### Values of band gaps obtained for crystals of space group R-3m that contain oxygen

The table below lists the band gaps of 11 crystals of space group R-3m that contain oxygen, as calculated with r2SCAN in VASP 6.6.1. The structures used here had previously been relaxed with PBE. No calculation was needed for the mean atomic mass, which was derived from the formula of each crystal.

```
crystal     band gap (eV)  mean atomic mass (u)
K2Al2SO3            3.428                    27
MgFeO2              0.000                    28
Li3NbGa3O8          0.000                    30
NaYO2               4.989                    36
Rb2Al2SO3           3.657                    38
ZnCoO2              0.680                    39
HfSiO4              5.321                    45
CoPdO2              0.000                    49
MnCdO2              0.000                    50
LiBiO2              1.550                    62
CoPtO2              0.000                    72
```

A mean band gap of 0.227 eV was found for the 3 crystals that contain cobalt, against 2.368 eV for the rest. The values did not reveal any clear connection between the band gap and the mean atomic mass.